I calculated the longitudinal speed of sound, shear modulus and density of 12 crystals that contain silicon with MACE-MPA-0, using MACE, and put the results in the table below.

```
crystal       structure  longitudinal speed of sound (km/s)  shear modulus (GPa)  density (g/cm³)
W3MoSi8            Cmmm                                7.88                  195             8.93
K2Si2Pb2O7          P-3                                3.79                   21             4.84
Co2PdRu2Si10        R3m                                5.98                   23             5.41
TaNbSiC             R3m                                5.19                   52             9.14
TaNbSi4              P2                                7.74                  149             7.34
BaZrAl4Si3Ge         Pm                                5.44                   33             3.87
NiIr3Si8           Pmmm                                5.34                   35             7.89
Co2Ni2SiGe3          P1                                5.62                   68             7.62
Si4GeSn              Cm                                5.31                   28             3.40
Zr4Hf4SiCN6        P2/m                                6.22                  114             9.73
Pd4Si3Ge             Pm                                5.09                   55             8.01
Pd3RuSi3Ge           R3                                4.45                   49             8.54
```

As a rough trend, the entries with a higher density also have a higher shear modulus. I'd point to TaNbSiC and TaNbSi4 as one exception. The density is 9.14 g/cm³ for TaNbSiC and 7.34 g/cm³ for TaNbSi4, while the shear modulus is 52 GPa for TaNbSiC and 149 GPa for TaNbSi4, so the shear modulus of TaNbSiC is lower despite its higher density. I get the highest density for Zr4Hf4SiCN6, 9.73 g/cm³, and the lowest density for Si4GeSn, 3.40 g/cm³.